What follows is a set of 9 sheets that contain sulfur, with the electron affinity and band gap of each worked out by calculation with r2SCAN in VASP. Before any of these values were calculated, the structures were relaxed using PBE+D3(BJ).

| crystal | form | electron affinity (eV) | band gap (eV) |
|---|---|---|---|
| GaS | 3 layers | 3.90 | 2.2 |
| GeS2 | single layer | 4.01 | 1.9 |
| MoS2 | turned 180°, S over S | 4.20 | 1.7 |
| ZrHf2S6 | single layer | 5.20 | 1.5 |
| ZrS2 | parallel, S over Zr | 5.45 | 1.2 |
| PtS2 | 2 layers | 4.81 | 0.9 |
| Hf3TiS8 | 2 layers | 5.58 | 0.9 |
| ZrSnS4 | single layer | 6.28 | 0.6 |
| Ta2ZnS4 | single layer | 5.20 | 0.4 |

No crystal in the table has a band gap above that of GaS, which comes to 2.2 eV, and none falls below that of Ta2ZnS4, at 0.4 eV. Where the electron affinity is larger, the band gap is usually smaller. One pair that breaks the pattern is Hf3TiS8 and Ta2ZnS4. Although Hf3TiS8 has a larger electron affinity (5.58 eV, compared with 5.20 eV for Ta2ZnS4), its band gap is larger (0.9 eV, compared with 0.4 eV).